The table lists the density and volume per atom of 9 crystals of two elements, which we calculate with GFN1-xTB in tblite 0.8.0. The mean atomic mass comes straight from the formula. It is not an output of the calculations.

| crystal | structure | density (g/cm³) | mean atomic mass (u) | volume per atom (Å³) |
|---|---|---|---|---|
| BiTe | P6_3/mmc | 7.21 | 168 | 38.735 |
| NbRu11 | R32 | 11.69 | 100 | 14.262 |
| Ge2Sn3 | Cm | 5.65 | 100 | 29.458 |
| ZrSe2 | fluorite | 5.96 | 83 | 23.150 |
| Ge5Sn | P2/m | 5.23 | 80 | 25.481 |
| Si3Sn2 | R3m | 4.09 | 64 | 26.115 |
| SiGe3 | P2/m | 4.31 | 61 | 23.711 |
| Si3Sn | P2/m | 3.51 | 51 | 24.006 |
| Si2Ge | C2/m | 3.13 | 43 | 22.745 |

- A rough rule holds in this set. A higher mean atomic mass tends to come with a higher density. Treat it as a tendency only.
- The trend does not hold for every pair. Compare BiTe with NbRu11. The mean atomic mass of BiTe is 168 u, that of NbRu11 is 100 u. But the density of BiTe is lower, at 7.21 g/cm³ against 11.69 g/cm³.
- BiTe is less dense than NbRu11, even though its atoms are heavier. The reason is that they take up more room: 38.735 Å³ per atom against 14.262 Å³.
- Look at the 4 crystals that contain silicon. On average their density is 3.76 g/cm³. For all the others it is 7.15 g/cm³.